The table below lists the calculated elastic constant C12 and Poisson's ratio of 18 crystals that contain lead. All values were obtained with MACE-MPA-0 in MACE.

\begin{tabular}{lrrr}
\hline
crystal & structure & C12 (GPa) & Poisson's ratio \\
\hline
Ti2SnPbO6 & P4mm & 36 & 0.26 \\
Hf6GaPb & Pm-3 & 47 & 0.27 \\
Sr2MgNb2PbO9 & P-3m1 & 87 & 0.28 \\
Si3Pb3N8 & P-6 & 49 & 0.28 \\
Pb4Se3S & Pm-3m & 18 & 0.29 \\
ZrSnPb2O6 & P4/mmm & 122 & 0.29 \\
MnCo3Si3Pb & R3 & 85 & 0.29 \\
SnPb4Se2S3 & I4/mmm & 47 & 0.29 \\
Ti2SnPbO6 & P4/mmm & 126 & 0.29 \\
Ca2TiPbO6 & P4/mmm & 119 & 0.30 \\
NaLaPb2O6 & P4/mmm & 61 & 0.32 \\
TiNi4PbO8 & F-43m & 107 & 0.32 \\
SiGe2Pb & P-4m2 & 25 & 0.33 \\
CdPb2Te3 & P-3m1 & 33 & 0.33 \\
NaPb3 & Cu3Au type & 27 & 0.34 \\
SiSn3Pb2 & P3m1 & 29 & 0.37 \\
Au4PbBi & F-43m & 74 & 0.42 \\
AgAuPb2 & Heusler & 49 & 0.46 \\
\hline
\end{tabular}

No consistent connection between elastic constant C12 and Poisson's ratio can be read from these values. The highest Poisson's ratio in the table belongs to AgAuPb2 (0.46), the lowest to Ti2SnPbO6 (P4mm) (0.26).